**Crystals that contain cobalt: net spin moment per atom and density of states near the Fermi level**

The following table gives calculated values of net spin moment per atom and density of states near the Fermi level for 9 crystals that contain cobalt. All calculations used rVV10 and were run in VASP 6.6.1. Structural relaxation was carried out separately, with PBE, prior to these calculations.

```
crystal,structure,net moment per atom (μB),DOS within 0.2 eV of the Fermi level (states/eV per atom)
Hf3Co3Si2Ge,P-62m,0.09,0.6
CoNiSn2,Pmm2,0.10,0.6
Sr2CoWS6,Fm-3m,0.11,0.4
Sr2Co2O5,P4/mmm,0.56,0.6
Co3Ni2Pd2,R3m,1.02,1.3
CoPt,P4/mmm,1.11,1.1
FeCoNiPt,Pmmm,1.38,0.7
Mn3Co3Pt2,P4mm,1.99,1.2
Fe4Co3Ni,I4/mmm,2.08,1.1
```

The density of states near the Fermi level and the net spin moment per atom tend to rise together: where the density of states near the Fermi level is higher, the net spin moment per atom is usually larger too. An exception: Co3Ni2Pd2 has a higher density of states near the Fermi level than Fe4Co3Ni (1.3 states/eV per atom and 1.1 states/eV per atom), but the net spin moment per atom of Co3Ni2Pd2, 1.02 μB, is smaller than that of Fe4Co3Ni, 2.08 μB.